**Table of electron affinity and band gap for films with (001) faces that contain oxygen**

GPAW was used with WC for all entries. The table holds electron affinity and band gap. It covers 7 films with (001) faces that contain oxygen. A separate method was used for the structures. They were relaxed with r2SCAN first.

| crystal | crystal structure | film | electron affinity (eV) | band gap (eV) |
|---|---|---|---|---|
| BeO(001) | P4_2/mnm | 8.1 Å | 0.8 | 6.0 |
| CsReO4(001) | I4_1/amd | 14.7 Å | 3.2 | 4.2 |
| YAsO4(001) | I4_1/a | 11.1 Å | 3.5 | 3.9 |
| ZrTiO4(001) | C2/m | 21.7 Å | 3.8 | 2.4 |
| TiO2(001) | Pnma | 13.6 Å | 4.1 | 2.5 |
| MgGeO3(001) | Pnma | 9.9 Å | 4.8 | 2.0 |
| GeO2(001) | P4_12_12 | 18.0 Å | 5.8 | 2.2 |

BeO(001) has the largest band gap in the table, at 6.0 eV. MgGeO3(001) has the smallest, at 2.0 eV. The electron affinity and the band gap tend to move in opposite directions. A larger electron affinity usually comes with a smaller band gap. TiO2(001) and ZrTiO4(001) break this trend. TiO2(001) has the larger electron affinity of the two, 4.1 eV against 3.8 eV. Yet its band gap is larger: 2.5 eV against 2.4 eV.